GPAW was used to compute the minimum direct gaps of 13 crystals that contain selenium with SCAN. The table collects the results. Before these calculations, the structures had been relaxed with PBEsol. The mean atomic mass is bookkeeping. It follows from the formula of each crystal.

| crystal | structure | minimum direct gap (eV) | mean atomic mass (u) |
|---|---|---|---|
| Pb3TeSeS | I4mm | 0.473 | 143 |
| CdPbTeSe | R3m | 1.052 | 132 |
| Pb2SeS | Pmn2_1 | 0.442 | 131 |
| Pb2SeS | P4/mmm | 0.352 | 131 |
| Pb3SeS2 | P-3m1 | 0.448 | 127 |
| InTlSe2 | I4/mcm | 0.776 | 119 |
| Ga3In5Se8 | C2 | 0.960 | 88 |
| GaAgSe2 | I-42d | 0.661 | 84 |
| HgAl2Se4 | I-4 | 1.927 | 81 |
| ZnGa2Se4 | I-4 | 1.944 | 74 |
| AlGaSe3 | R32 | 0.665 | 67 |
| Zn2SeS | R3m | 2.014 | 60 |
| MgZn2SeS2 | P3m1 | 2.346 | 50 |

The minimum direct gap ranges from 0.352 eV for Pb2SeS (P4/mmm) up to 2.346 eV for MgZn2SeS2. In most cases, the crystal with the larger minimum direct gap has the lower mean atomic mass.

CdPbTeSe and GaAgSe2 go against the trend. The minimum direct gap is 1.052 eV for CdPbTeSe and 0.661 eV for GaAgSe2. But the mean atomic mass is 132 u for CdPbTeSe and 84 u for GaAgSe2, so it is higher for CdPbTeSe. Group the crystals by whether they contain zinc. The 3 that do have a mean minimum direct gap of 2.101 eV. The others have 0.776 eV.